So what we're looking at is transverse speed of sound, Poisson's ratio and bulk modulus for 7 crystals that contain silicon, all calculated with SevenNet-0+D3(BJ) in SevenNet 0.13.0.

| crystal | structure | transverse speed of sound (km/s) | Poisson's ratio | bulk modulus (GPa) |
|---|---|---|---|---|
| MgSiO3 | C2/m | 4.964 | 0.2178 | 118 |
| Zn4Si3GeN8 | P1 | 4.368 | 0.2848 | 197 |
| Sc2ZnSiO6 | P2_1/c | 3.884 | 0.3270 | 183 |
| TiSiO4 | R-3m | 3.873 | 0.3852 | 114 |
| SnSiO4 | F-43m | 3.011 | 0.3956 | 104 |
| TiSiO4 | F222 | 2.458 | 0.4098 | 73 |
| TiSi3Sn2O12 | P2 | 2.133 | 0.2220 | 23 |

For transverse speed of sound, the two ends are MgSiO3 at 4.964 km/s and TiSi3Sn2O12 at 2.133 km/s. Now compare transverse speed of sound with bulk modulus: crystals with a higher transverse speed of sound mostly have a higher bulk modulus too. Against the trend, MgSiO3 has a higher transverse speed of sound than Zn4Si3GeN8, 4.964 km/s against 4.368 km/s, and a bulk modulus that is lower, 118 GPa against 197 GPa.